Crystals of two elements: shortest interatomic distance, volume per atom and minimum direct gap

This table holds calculated values for 10 crystals of two elements. It gives their shortest interatomic distance, volume per atom and minimum direct gap. PBEsol in the unnamed code was used.

| crystal | structure | shortest distance (Å) | volume per atom (Å³) | minimum direct gap (eV) |
|---|---|---|---|---|
| Ta2O5 | Pmmm | 1.835 | 13.0 | 0.5 |
| OsSb2 | Pnnm | 2.624 | 21.3 | 0.8 |
| Ga2Se3 | Cc | 2.343 | 24.3 | 1.1 |
| PbTe | zinc blende | 3.120 | 46.8 | 1.1 |
| Mg2Si | Fm-3m | 2.739 | 21.1 | 1.9 |
| SiC | Pm-3n | 1.885 | 12.6 | 2.0 |
| LaBr3 | ReO3 type | 2.901 | 48.9 | 3.6 |
| MgBr2 | CdI2 type | 2.646 | 27.8 | 4.3 |
| CsBr | zinc blende | 3.472 | 64.4 | 4.3 |
| MgH2 | CdI2 type | 1.956 | 10.2 | 4.6 |

The volume per atom and the shortest interatomic distance tend to rise together. A larger volume per atom mostly goes with a larger shortest interatomic distance. One exception is Ta2O5. It has a larger volume per atom than MgH2 (13.0 Å³ against 10.2 Å³), but a smaller shortest interatomic distance (1.835 Å against 1.956 Å). The 3 crystals that contain bromine have a mean shortest interatomic distance of 3.006 Å. The others have a mean of 2.357 Å. The largest value of the shortest interatomic distance is 3.472 Å, for CsBr. The smallest is 1.835 Å, for Ta2O5.